### Mean nearest-neighbour distance, density of states near the Fermi level, degree of spin polarisation near the Fermi level and density of crystals that contain iron

Using VASP with MS2, I calculated the mean nearest-neighbour distance, density of states near the Fermi level, degree of spin polarisation near the Fermi level and density of 7 crystals that contain iron, as listed below.

```
crystal                    mean nearest-neighbour distance (Å)  DOS within 0.2 eV of the Fermi level (states/eV per atom)  degree of spin polarisation (%)  density (g/cm³)
FePb (P2_13)                                             2.702                                                       0.56                             12.6            11.68
FePd (P4/mmm)                                            2.658                                                       0.60                             53.5            10.08
FeNi (R-3m)                                              2.484                                                       0.87                             65.2             8.74
FePd (CsCl type)                                         2.612                                                       0.96                             72.6             9.82
Fe5Co3NiPt (P4mm)                                        2.452                                                       0.69                             58.5            10.11
BaFeO3 (cubic perovskite)                                2.118                                                       0.22                             18.8             6.69
FePd (R-3m)                                              2.648                                                       0.83                             66.3            10.01
```

Crystals with a higher density of states near the Fermi level mostly had a higher degree of spin polarisation near the Fermi level as well. FePb and BaFeO3 did not fit this. The density of states near the Fermi level of FePb was higher (0.56 states/eV per atom against 0.22 states/eV per atom), but its degree of spin polarisation near the Fermi level was lower, 12.6 % against 18.8 %. In terms of degree of spin polarisation near the Fermi level, FePd (CsCl type) was at the top with 72.6 % and FePb at the bottom with 12.6 %.